The following values of the net spin moments per atom refer to 10 crystals of space group I4mm and were obtained from PBE calculations performed with Quantum ESPRESSO. The structural parameters on which these values rest were obtained in an earlier relaxation with PBEsol. The column giving the mean atomic mass follows from the formula and therefore carries no computational uncertainty.

```
crystal	net moment per atom (μB)	mean atomic mass (u)
Fe2CoPt2	1.580	112.2
Fe2NiPt2	1.357	112.1
BaFe2BiP	0.128	97.8
TaVSe5	0.052	89.5
Fe8PbSbAs2	1.491	77.1
Hf2CrCN2	0.441	74.8
FeCoNi	1.641	57.8
Fe2Co2Ni	1.860	57.6
Fe2CoNi2	1.057	57.6
Li4Fe4SbAsP2	0.072	42.5
```

Among the crystals listed, Fe2Co2Ni has the largest net spin moment per atom, at 1.860 μB, and TaVSe5 the smallest, at 0.052 μB. The values of the mean atomic mass and of the net spin moment per atom appear largely unrelated in the present selection. Of the crystals listed, 4 contain cobalt. Their net spin moment per atom averages 1.534 μB, while the remaining crystals average 0.590 μB.